### Data: surface energy, electron affinity and minimum direct gap of films that contain zinc

Below are surface energy, electron affinity and minimum direct gap for 18 films that contain zinc. The values were computed with HSE06, using VASP.

| crystal | crystal structure | film | surface energy (J/m²) | electron affinity (eV) | minimum direct gap (eV) |
|---|---|---|---|---|---|
| KZnP(11-20) | P6_3/mmc | 4.0 Å | 0.453 | 1.310 | 1.9 |
| Sr2ZnAsP(110) | Cmc2_1 | 8.2 Å | 0.845 | 1.712 | 1.6 |
| LaZnPO(100) | P4/nmm | 12.0 Å | 0.928 | 2.220 | 2.0 |
| SrZnAsF(100) | P4/nmm | 8.1 Å | 0.701 | 2.314 | 1.6 |
| TaZn2N3(100) | Cmc2_1 | 14.6 Å | 1.004 | 2.754 | 3.7 |
| ZnBeTe2(110) | I-42d | 8.3 Å | 0.341 | 2.982 | 3.0 |
| Zn2GaNO2(100) | Cmc2_1 | 4.8 Å | 0.890 | 3.091 | 3.0 |
| TiZnO3(10-11) | R-3 | 16.7 Å | 1.121 | 3.122 | 4.7 |
| MgZnSe2(110) | I-42d | 6.2 Å | 0.448 | 3.172 | 3.3 |
| ZnP2(100) | Pna2_1 | 18.4 Å | 0.529 | 3.223 | 2.4 |
| MgZn2P2(11-20) | P-3m1 | 3.9 Å | 0.697 | 3.278 | 2.2 |
| Mg2Zn3TeSe4(11-20) | R3m | 8.2 Å | 0.306 | 3.373 | 3.0 |
| ZnAlAsSe(11-20) | R3m | 8.0 Å | 0.576 | 3.470 | 2.8 |
| Zn3Hg2Se5(100) | Imm2 | 4.1 Å | 0.191 | 3.529 | 2.7 |
| ZnInAsSe(11-20) | R3m | 16.7 Å | 0.413 | 4.012 | 1.6 |
| ZnTe(11-20) | P6_422 | 11.4 Å | 0.334 | 4.092 | 1.2 |
| ZnAlPS(11-20) | R3m | 5.7 Å | 0.772 | 4.179 | 2.0 |
| ZnAl4As4Se(11-20) | R3m | 6.0 Å | 0.776 | 4.723 | 1.0 |

For these crystals, electron affinity and minimum direct gap are not related in any evident way. The 5 crystals that contain arsenic have a mean minimum direct gap of 1.7 eV, the others one of 2.7 eV.

The largest minimum direct gap belongs to TiZnO3(10-11), at 4.7 eV. The smallest belongs to ZnAl4As4Se(11-20), at 1.0 eV. The electron affinity of Zn2GaNO2(100) (3.091 eV) is close to that of TiZnO3(10-11) (3.122 eV). Their minimum direct gaps differ clearly: 3.0 eV against 4.7 eV.